**Maximum atomic spin moment and maximum gap near the Fermi level across indium-doped crystals**

The following table collects calculated values of the maximum atomic spin moment and maximum gap near the Fermi level for 13 indium-doped crystals. Each value was obtained with PBE, as implemented in VASP 6.6.1.

| crystal | crystal structure | defect | max. spin moment of an atom (μB) | max. gap near the Fermi level (eV) |
|---|---|---|---|---|
| TiMn2SnO6 | R3 | In-doped, cell of 40 atoms | 4.389 | 0.7 |
| TiMnO3 | R-3 | In-doped, cell of 40 atoms | 4.304 | 1.0 |
| CoCl2 | I-42d | In-doped, cell of 30 atoms | 2.324 | 0.7 |
| ZrNiF6 | Fm-3m | In-doped, cell of 32 atoms | 1.529 | 1.2 |
| SnF2 | P4_12_12 | In-doped, cell of 24 atoms | 0.429 | 1.8 |
| La2SnPbO6 | R-3 | In-doped, cell of 40 atoms | 0.324 | 1.6 |
| SnSiO4 | C222_1 | In-doped, cell of 24 atoms | 0.183 | 2.5 |
| Zn4TeSe3 | P-43m | In-doped, cell of 32 atoms | 0.183 | 0.6 |
| LaTaSi2O8 | I-4m2 | In-doped, cell of 36 atoms | 0.163 | 2.1 |
| MgZnSn4O10 | Amm2 | In-doped, cell of 48 atoms | 0.120 | 1.2 |
| MgHfN2 | I-42d | In-doped, cell of 32 atoms | 0.117 | 2.4 |
| TiSnO4 | I-4m2 | In-doped, cell of 30 atoms | 0.116 | 2.2 |
| HfO2 | P4_2/nmc | In-doped, cell of 24 atoms | 0.063 | 3.9 |

The maximum gap near the Fermi level ranges from 0.6 eV for In-doped Zn4TeSe3 to 3.9 eV for In-doped HfO2. The maximum gap near the Fermi level and the maximum atomic spin moment tend to move in opposite directions. The tendency does not hold for In-doped ZrNiF6 and In-doped Zn4TeSe3. Of the two, In-doped ZrNiF6 has the larger maximum gap near the Fermi level, at 1.2 eV compared with 0.6 eV. Its maximum atomic spin moment, however, is larger: 1.529 μB compared with 0.183 μB.